We calculated the maximum zone-centre phonon frequency without LO shift, elastic constant C33 and longitudinal speed of sound of 14 crystals that contain zirconium with PBE, using CP2K, and collect the results in the table below.

| crystal | structure | max. phonon at Γ, no LO shift (cm⁻¹) | C33 (GPa) | longitudinal speed of sound (km/s) |
|---|---|---|---|---|
| ZrTaC2 | P4/mmm | 631.1 | 626.1 | 7.3 |
| ZrTiN2 | P4/mmm | 550.1 | 552.2 | 8.7 |
| ZrHfCN | P4/mmm | 538.2 | 538.2 | 7.1 |
| ZrHfN2 | P-6m2 | 631.7 | 528.9 | 6.6 |
| ZrN | NiAs type | 634.2 | 516.5 | 7.8 |
| ZrHfC2 | P4/mmm | 548.7 | 498.3 | 7.0 |
| ZrSiCN | P4/mmm | 593.0 | 313.0 | 8.7 |
| ZrHfPb2O6 | P4/mmm | 775.7 | 302.1 | 5.5 |
| ZrGeO4 | I-4m2 | 690.9 | 230.9 | 6.8 |
| ZrTiPd2Sn2 | P-4m2 | 213.0 | 171.4 | 4.9 |
| ZrTaGe2 | R-3m | 244.5 | 168.2 | 4.8 |
| ZrZn2Al | P4/mmm | 306.7 | 165.3 | 5.6 |
| ZrZn2In | P4/mmm | 212.0 | 139.5 | 4.7 |
| CaZrSeO2 | P4/mmm | 414.6 | 139.1 | 6.4 |

The mean longitudinal speed of sound is 7.8 km/s among the 5 crystals that contain nitrogen and 5.9 km/s among the remaining ones. In general, the elastic constant C33 increases with the longitudinal speed of sound, so that a higher longitudinal speed of sound mostly goes along with a higher elastic constant C33. For ZrSiCN and ZrHfCN the trend is reversed: ZrSiCN has the higher longitudinal speed of sound of the two (8.7 km/s against 7.1 km/s), while its elastic constant C33 is lower (313.0 GPa against 538.2 GPa).